**Volume per atom, formation energy and density for a set of crystals of 5 elements**

Listed are 10 crystals of 5 elements and their volume per atom, formation energy and density. The calculations used SevenNet-l3i5 and were carried out in SevenNet. Unlike the other columns, the mean atomic mass needs no calculation. The formula fixes it.

| crystal | structure | mean atomic mass (u) | volume per atom (Å³) | formation energy (eV/atom) | density (g/cm³) |
|---|---|---|---|---|---|
| AlInHgSe2S2 | C2 | 80.6 | 26.66 | -0.6117 | 5.02 |
| ScZr3HfAlN2 | P3m1 | 69.0 | 17.01 | -1.0374 | 6.74 |
| La2HSeSF | P3m1 | 68.1 | 19.84 | -2.3101 | 5.70 |
| Al8CoNiRh2Ru4 | Cmmm | 59.0 | 13.34 | -0.8052 | 7.34 |
| ZrTiSnPbO6 | Pmm2 | 56.1 | 14.53 | -2.3549 | 6.41 |
| CaZrSnPbO6 | F-43m | 55.3 | 14.20 | -2.2388 | 6.47 |
| BaSrHfTiO6 | Pmm2 | 54.7 | 13.76 | -3.2375 | 6.61 |
| BaSr3Nb2Al2O12 | I4mm | 41.6 | 12.72 | -2.8760 | 5.43 |
| Li2Ta2SiGeO10 | C2 | 39.8 | 12.67 | -2.5356 | 5.21 |
| Li4TaNb3Ge4O20 | Pm | 34.3 | 12.78 | -2.2158 | 4.46 |

The volume per atom ranges from 12.67 Å³ for Li2Ta2SiGeO10 to 26.66 Å³ for AlInHgSe2S2. As a rule here, the volume per atom is larger in crystals whose mean atomic mass is higher. Compare Al8CoNiRh2Ru4 with CaZrSnPbO6. With 59.0 u against 55.3 u, Al8CoNiRh2Ru4 has the higher mean atomic mass. Its volume per atom, however, is smaller, at 13.34 Å³ against 14.20 Å³. Crystals that contain oxygen, 6 in all, average 13.44 Å³ in volume per atom, against 19.21 Å³ for the rest.